Crystals of space group Fm-3m: formation energy and maximum atomic spin moment

I calculated the formation energy and maximum atomic spin moment of 14 crystals of space group Fm-3m with PBE in VASP 6.6.1, and the table below lists the results.

| crystal | formation energy (eV/atom) | max. spin moment of an atom (μB) |
|---|---|---|
| La2MnCoO6 | -2.452 | 2.9 |
| SrCaRu2O6 | -1.738 | 1.2 |
| Li6MnCl8 | -1.699 | 4.4 |
| TiRuPb2O6 | -1.643 | 1.4 |
| Hf6Co8Ni8P7 | -0.750 | 0.0 |
| Ti6Co16SiAs6 | -0.448 | 0.0 |
| Ti6Ga16Ni7 | -0.418 | 0.0 |
| Zr6AlGa6Co16 | -0.416 | 0.5 |
| Sc6Cr8Ga8Rh7 | -0.346 | 0.5 |
| Zr9In14Co7 | -0.317 | 1.5 |
| Y6Al7Fe16 | -0.226 | 1.8 |
| Hf6Zn16Co7 | -0.160 | 0.7 |
| V3Cr12Ni8B6 | -0.151 | 0.0 |
| Mn6Ga16Os7 | -0.019 | 3.1 |

In this set the maximum atomic spin moment does not follow the formation energy in any clear way. The highest formation energy here belongs to Mn6Ga16Os7, at -0.019 eV/atom. At the other end is La2MnCoO6, with -2.452 eV/atom.